The table below collects the volume per atom and density of states near the Fermi level of 7 crystals of space group P4/mmm, all of which were calculated with PBE in VASP.

```
crystal    volume per atom (Å³)  DOS within 0.2 eV of the Fermi level (states/eV per atom)
YSn2Pb                   27.429                                                      0.524
Li3La                    26.850                                                      1.596
Zn4Bi2S                  25.467                                                      0.391
AlSn3                    25.229                                                      0.530
TlH2F                    17.009                                                      0.097
Ca2LiGaO4                12.386                                                      0.197
BaAl2SnO6                11.053                                                      0.238
```

In most cases, a crystal whose volume per atom is larger than that of another also has the higher density of states near the Fermi level of the two, though some pairs depart from this pattern. TlH2F runs against this tendency: its volume per atom of 17.009 Å³ is larger than that of BaAl2SnO6 (11.053 Å³), yet its density of states near the Fermi level, 0.097 states/eV per atom, is lower than the 0.238 states/eV per atom found for BaAl2SnO6.